### Data set on films that contain arsenic: mean nearest-neighbour distance and surface energy

The table below lists the mean nearest-neighbour distance and surface energy of 11 films that contain arsenic, as calculated with SevenNet-0 in SevenNet 0.13.0.

| crystal | crystal structure | film | mean nearest-neighbour distance (Å) | surface energy (J/m²) |
|---|---|---|---|---|
| Na2CdFeAs2(001) | P-4m2 | 21.6 Å | 2.8108 | 0.153 |
| CeNiAs(11-20) | P6_3/mmc | 8.1 Å | 2.5170 | 1.095 |
| Al2SbAs(11-20) | R3m | 4.2 Å | 2.4844 | 0.375 |
| VMnAs(100) | P4/nmm | 8.9 Å | 2.4804 | 1.411 |
| In3Sb2As(11-20) | P-3m1 | 4.1 Å | 2.7765 | 0.188 |
| Al2AsP(010) | Cm | 9.9 Å | 2.3715 | 0.701 |
| MgGeAs2(110) | I-42d | 4.2 Å | 2.4871 | 0.437 |
| Al3GaAs3P(010) | Cm | 8.0 Å | 2.3960 | 0.626 |
| CoRhAs(010) | Pnma | 3.8 Å | 2.4222 | 1.522 |
| ScTaGa2As2(110) | F222 | 4.4 Å | 2.6131 | 0.537 |
| LuNi4As2(001) | P4_2/mnm | 5.6 Å | 2.4129 | 1.457 |

The surface energies range from 0.153 J/m² for Na2CdFeAs2(001) to 1.522 J/m² for CoRhAs(010). The surface energies roughly run against the mean nearest-neighbour distances, with the lower surface energies found mostly among the crystals of larger mean nearest-neighbour distance. This does not hold for VMnAs(100) compared with Al3GaAs3P(010). With a larger mean nearest-neighbour distance, 2.4804 Å versus 2.3960 Å, VMnAs(100) nonetheless has a higher surface energy, 1.411 J/m² versus 0.626 J/m². For VMnAs(100) and MgGeAs2(110), the mean nearest-neighbour distances agree closely (2.4804 Å and 2.4871 Å), while the surface energy is 1.411 J/m² for the first and 0.437 J/m² for the second.